The table lists the shear modulus, transverse speed of sound and volume per atom of 6 crystals that contain nickel, calculated with SevenNet-l3i5 in SevenNet.

| crystal | shear modulus (GPa) | transverse speed of sound (km/s) | volume per atom (Å³) |
|---|---|---|---|
| Ni3Pd (P6_3/mmc) | 49.2 | 2.25 | 12.1 |
| V4Co2Ni2Si3Ge (Fmm2) | 43.3 | 2.68 | 13.7 |
| In2NiPdSn4 (P-3m1) | 11.8 | 1.25 | 24.0 |
| Fe2Ni8PdPt (Pm) | 69.4 | 2.58 | 11.7 |
| Fe3CoNi5Pt3 (Pmm2) | 67.9 | 2.36 | 12.5 |
| Al4Co2NiCuRu4 (C2/m) | 63.8 | 2.79 | 12.7 |

A higher shear modulus generally goes with a smaller volume per atom, although not in every case. Fe3CoNi5Pt3 and Ni3Pd run against this tendency. Fe3CoNi5Pt3 has the higher shear modulus of the two (67.9 GPa against 49.2 GPa), yet its volume per atom is larger (12.5 Å³ against 12.1 Å³). The volume per atom is largest for In2NiPdSn4 and smallest for Fe2Ni8PdPt.